The electron affinity, ionisation energy, surface energy and minimum direct gap given below for 13 films with (100) faces that contain oxygen were obtained from PBEsol calculations performed with VASP.

```
crystal         crystal structure    film  electron affinity (eV)  ionisation energy (eV)  surface energy (J/m²)  minimum direct gap (eV)
ZnSiO3(100)                  C2/m  17.6 Å                   4.843                     6.3                   1.71                     1.48
BAsO4(100)                    I-4   4.5 Å                   3.721                     6.5                   1.37                     2.83
LaSbO4(100)                  Pbcn   8.1 Å                   4.191                     6.7                   1.18                     2.53
GeSnO4(100)                  Cmmm  12.9 Å                   7.202                     8.0                   1.16                     0.82
In2O3(100)                   Pbcn  16.0 Å                   5.005                     5.9                   1.15                     0.92
TiO2(100)                  P2_1/c   4.7 Å                   5.266                     7.7                   1.07                     2.57
SrTiO3(100)                I4/mcm   5.5 Å                   2.418                     5.5                   0.98                     3.13
Ba2ZrO4(100)               I4/mmm   8.3 Å                   1.026                     3.9                   0.86                     2.89
Li2ScInO4(100)              I-4m2   4.2 Å                   2.914                     5.4                   0.83                     2.72
TiWO4(100)                   Imm2   8.0 Å                   3.348                     3.6                   0.61                     0.37
ZrTiO4(100)                Pmn2_1   5.8 Å                   3.456                     7.5                   0.38                     4.09
HfMoO5(100)                Pmn2_1   7.7 Å                   4.992                     7.1                   0.32                     2.35
LiTaO3(100)                  Cmcm   6.6 Å                   3.647                     7.9                   0.14                     4.25
```

In most cases, a crystal whose electron affinity is larger also has an ionisation energy that is higher. A comparison of In2O3(100) and ZrTiO4(100) runs against this tendency. In2O3(100) has the larger electron affinity of the two (5.005 eV against 3.456 eV), while its ionisation energy (5.9 eV) is lower than that of ZrTiO4(100) (7.5 eV).

ZnSiO3(100) and LiTaO3(100) also run counter to the trend: although the electron affinity of ZnSiO3(100) is larger (4.843 eV compared with 3.647 eV), its ionisation energy, at 6.3 eV, is lower than that of LiTaO3(100), at 7.9 eV. The ionisation energy ranges from 3.6 eV for TiWO4(100) to 8.0 eV for GeSnO4(100).